Computed lattice parameter a and band gap for crystals of space group P4_2/mnm

The following table contains calculated lattice parameter a and band gap for 6 crystals of space group P4_2/mnm. The calculations were done with RPBE in SIESTA.

\begin{tabular}{lrr}
\hline
crystal & a (Å) & band gap (eV) \\
\hline
HfO2 & 4.90 & 3.90 \\
ZrO2 & 4.93 & 3.42 \\
TiO2 & 4.68 & 1.79 \\
ZnO & 5.69 & 1.08 \\
VO2 & 4.62 & 0.00 \\
NbO2 & 4.99 & 0.00 \\
\hline
\end{tabular}

Of the crystals in the table, ZnO has the largest lattice parameter a (5.69 Å) and VO2 the smallest (4.62 Å). I could not identify a clear trend linking the lattice parameters a to the band gaps in this set. Along TiO2 4.68 Å, ZrO2 4.93 Å, HfO2 4.90 Å, where only one element changes down a group, the lattice parameter a is not monotonic.